Maximum gap near the Fermi level and distance to the site's neighbours for a set of point defects in crystals that contain selenium

For 10 point defects in crystals that contain selenium, the maximum gap near the Fermi level and distance to the site's neighbours were calculated with r2SCAN using the unnamed code, and the results are collected in the table below.

| crystal | crystal structure | defect | max. gap near the Fermi level (eV) | mean distance to neighbours (Å) |
|---|---|---|---|---|
| Sc2SeO2 | I4/mmm | Cl-doped, cell of 25 atoms | 2.237 | 3.336 |
| CdSe | wurtzite | Sb-doped, cell of 36 atoms | 0.942 | 2.861 |
| MgSe | zinc blende | Sn-doped, cell of 54 atoms | 1.577 | 2.854 |
| Sn4Se7S | – | Cl-doped, sheet, cell of 36 atoms | 1.099 | 2.822 |
| Sc2GeTe2Se2 | Imm2 | 25% As | 0.296 | 2.706 |
| Mg2Cd2Te3Se | C2 | Al-doped, cell of 32 atoms | 1.890 | 2.691 |
| Mg2ZnSe2S | I-4m2 | 11.1% As | 0.921 | 2.668 |
| BeCdHgSe3 | P3m1 | Li-doped, cell of 24 atoms | 0.734 | 2.605 |
| MgPSe3 | – | S-doped, sheet, cell of 40 atoms | 2.508 | 2.040 |
| Mg4ZnHgSe2S4 | Cm | N-doped, cell of 24 atoms | 2.063 | 2.008 |

The maximum gap near the Fermi level does not appear to follow the distance to the site's neighbours in any consistent way across this set of crystals.